Here are 12 crystals that contain oxygen. We calculated their band gaps with PBEsol, using CP2K. Before these runs, the structures had already been relaxed, using HSE06. Don't count the mean atomic mass as a result. It comes from the formula alone.

```
crystal,structure,mean atomic mass (u),band gap (eV)
HfO2,Pnma,70,3.37
HfO2,P2_1/c,70,4.00
Sr3PbO4,Pm-3m,67,1.46
LaCuO2,R-3m,59,2.54
LuGaO3,R-3c,59,3.72
Sr3CaO4,Pm-3m,46,3.30
Y3NbO7,Cmcm,43,2.96
SrCaO2,P-3m1,40,2.97
SrNb6O16,Amm2,39,1.73
Ba2ScAl3O8,P3,38,3.71
ScInB2O6,R-3,28,4.02
Mg2V2O7,C2/m,24,2.67
```

What about the mean atomic mass and the band gap? In this table I don't see a clear link between them.